The table below lists the effective electron mass and band gap of 9 crystals that contain arsenic, as calculated with LDA in GPAW. The structures used here are those obtained from a previous relaxation with rev-vdW-DF2. Unlike the other quantities, the mean atomic mass is not calculated but derived from the chemical formula.

```
crystal            mean atomic mass (u)  electron mass (mₑ)  band gap (eV)
WSiAs2O8 (Pm)                     40.81                 1.6          1.867
Ge2SbAsS5 (P3m1)                  55.80                 0.4          0.460
GaAsP2S6 (P2_1)                   39.90                 1.0          0.815
BaMnAsCl (Cm)                     75.66                 0.9          0.321
ScInAsCl (R3m)                    67.54                 1.1          1.252
BAs (P3m1)                        42.87                 0.3          0.508
Ge2Sn2AsS2Cl (Pm)                 69.65                 0.3          0.320
Al2B2AsN3 (Pmm2)                  24.07                 0.3          1.031
As4Te3S3 (Cm)                     77.87                 0.2          0.361
```

Of the crystals listed, WSiAs2O8 has the largest band gap, at 1.867 eV, and Ge2Sn2AsS2Cl the smallest band gap, at 0.320 eV. As a rule, though with some exceptions, the crystals with a larger band gap are those with a lower mean atomic mass. One departure concerns WSiAs2O8 and Al2B2AsN3. With a band gap of 1.867 eV, WSiAs2O8 exceeds Al2B2AsN3 (1.031 eV), while its mean atomic mass, at 40.81 u, is higher than that of Al2B2AsN3, at 24.07 u. A mean band gap of 0.489 eV is found for the 4 crystals that contain sulfur, as against 0.996 eV for the rest of the table.

Calculations such as these do not indicate whether all of the crystals can be made. Certain of them exist solely on paper.